The table lists the surface energy, electron affinity and ionisation energy of 16 films with (100) faces that contain nitrogen. All values were calculated with PBEsol in VASP.

| crystal | crystal structure | film | surface energy (J/m²) | electron affinity (eV) | ionisation energy (eV) |
|---|---|---|---|---|---|
| AlGaInN3(100) | C2/m | 15.0 Å | 2.156 | 6.5 | 6.54 |
| Cu2NCl(100) | C2 | 4.7 Å | 0.365 | 6.3 | 6.36 |
| B3P2N(100) | Imm2 | 9.0 Å | 1.275 | 4.7 | 5.66 |
| GaAlN2(100) | Pmn2_1 | 4.7 Å | 2.237 | 3.9 | 5.53 |
| Ga3AsN2(100) | Imm2 | 5.1 Å | 1.025 | 4.3 | 5.25 |
| In3As2N(100) | Imm2 | 8.0 Å | 0.556 | 4.3 | 5.09 |
| Li2CN2(100) | I4/mmm | 5.5 Å | 0.394 | 1.4 | 4.88 |
| ScGaN2(100) | Pmn2_1 | 8.3 Å | 1.449 | 2.2 | 4.53 |
| Al2GaInN4(100) | I-4 | 4.6 Å | 2.276 | 3.5 | 4.37 |
| Sc2InN3(100) | C2/m | 6.8 Å | 1.063 | 3.4 | 4.06 |
| Sc3InN4(100) | I4/mmm | 9.0 Å | 1.149 | 2.8 | 4.03 |
| Sc3AlIn2N6(100) | C2/m | 14.3 Å | 2.046 | 3.6 | 4.02 |
| Sc3In2N5(100) | C2/m | 18.6 Å | 2.929 | 3.6 | 3.84 |
| Sc3AlN4(100) | I4/mmm | 4.4 Å | 1.181 | 2.7 | 3.51 |
| Sc5InN6(100) | C2/m | 14.3 Å | 2.841 | 3.4 | 3.48 |
| Sc5AlN6(100) | C2/m | 13.2 Å | 1.215 | 3.3 | 3.37 |

AlGaInN3(100) has the highest ionisation energy of the table, 6.54 eV. Sc5AlN6(100) has the lowest, 3.37 eV. Where the electron affinity is larger, the ionisation energy is mostly higher too. Sc3In2N5(100) and Li2CN2(100) go against this tendency. Sc3In2N5(100) has the larger electron affinity, 3.6 eV against 1.4 eV. Yet its ionisation energy is lower, 3.84 eV against 4.88 eV.